**Calculated formation energy and mean nearest-neighbour distance for crystals that contain bismuth**

This table covers 17 crystals that contain bismuth. Its columns give the formation energy and mean nearest-neighbour distance. The numbers come from PBEsol calculations run in VASP.

```
crystal       structure  formation energy (eV/atom)  mean nearest-neighbour distance (Å)
Bi3Sb             Fm-3m                      0.1174                                3.355
La4Bi3Sb          Pm-3m                     -1.1008                                3.264
HgBi2              Fmmm                      0.0340                                3.054
Ba2ZnBi2           Ibam                     -0.7787                                3.041
Bi2Sb2Te3S3          Cm                     -0.1892                                2.814
Ge2Bi2Te3Se2         Cm                     -0.1549                                2.763
Mg3BiAs            C2/m                     -0.3880                                2.739
Ge2Bi2Te3SeS         Cm                     -0.1472                                2.727
CuBiTe2           P-4m2                      0.0121                                2.680
ZrZn4Bi2As2      P4/mmm                     -0.0340                                2.672
K4BiPCl12          R-3m                     -1.3369                                2.597
GaInBi2S6         P-6m2                     -0.3926                                2.538
Y3BiSeSO4          Amm2                     -2.6352                                2.403
BaSrBi2O6            Cm                     -1.9264                                2.236
AlPb2BiO6         Fm-3m                     -1.4938                                2.110
TaBiO4             Cmmm                     -2.1568                                2.040
LiNbAgBiO6           R3                     -1.5905                                2.037
```

- Let us start with the formation energy. Bi3Sb has the highest formation energy in the table, at 0.1174 eV/atom. Y3BiSeSO4 has the lowest, at -2.6352 eV/atom.
- Now compare the mean nearest-neighbour distance with the formation energy. Crystals with a larger mean nearest-neighbour distance mostly have a higher formation energy as well. This is a tendency, not a strict rule.
- Not every crystal follows this trend. Compare La4Bi3Sb with CuBiTe2. La4Bi3Sb has the larger mean nearest-neighbour distance of the two, 3.264 Å against 2.680 Å. Yet its formation energy is lower, -1.1008 eV/atom against 0.0121 eV/atom.
- The same kind of exception appears with Ba2ZnBi2 and ZrZn4Bi2As2. With 3.041 Å, Ba2ZnBi2 has the larger mean nearest-neighbour distance of the two, since ZrZn4Bi2As2 has 2.672 Å. Its formation energy, however, is lower. It is -0.7787 eV/atom for Ba2ZnBi2 and -0.0340 eV/atom for ZrZn4Bi2As2.